**Table of net spin moment per atom, density of states near the Fermi level, surface energy and work function for films with (111) faces**

The table below lists the net spin moment per atom, density of states near the Fermi level, surface energy and work function of 9 films with (111) faces, all calculated with PBEsol in Quantum ESPRESSO 7.5.

| crystal | crystal structure | film | net moment per atom (μB) | DOS within 0.2 eV of the Fermi level (states/eV per atom) | surface energy (J/m²) | work function (eV) |
|---|---|---|---|---|---|---|
| FePd3(111) | Cu3Au type | 4.4 Å | 1.04 | 1.00 | 1.8 | 5.145 |
| Fe3Ge(111) | Cu3Au type | 4.2 Å | 1.74 | 1.21 | 1.9 | 4.830 |
| AlCo3(111) | Cu3Au type | 4.1 Å | 1.13 | 1.12 | 2.0 | 4.821 |
| Mn3Ge(111) | Cu3Au type | 8.3 Å | 1.39 | 1.28 | 2.1 | 4.682 |
| Fe3Pt(111) | Cu3Au type | 4.2 Å | 2.28 | 1.23 | 2.3 | 4.922 |
| MnNi3(111) | Cu3Au type | 8.1 Å | 1.29 | 1.16 | 2.4 | 4.952 |
| Co(111) | fcc | 12.0 Å | 1.68 | 0.91 | 2.5 | 5.199 |
| MnBe3(111) | Cu3Au type | 11.2 Å | 0.09 | 0.52 | 2.8 | 5.295 |
| Fe(111) | bcc | 9.7 Å | 2.33 | 1.13 | 3.2 | 4.088 |

In the density of states near the Fermi level column the two ends are Mn3Ge(111) and MnBe3(111): Mn3Ge(111) has the highest density of states near the Fermi level with 1.28 states/eV per atom, and MnBe3(111) the lowest density of states near the Fermi level with 0.52 states/eV per atom. Most crystals with a larger work function show a lower density of states near the Fermi level, but this holds as a tendency rather than a rule. The tendency does not hold for Fe3Pt(111) and Fe(111). The work function of Fe3Pt(111) is larger, 4.922 eV compared with 4.088 eV, but its density of states near the Fermi level, 1.23 states/eV per atom, is higher than that of Fe(111), 1.13 states/eV per atom.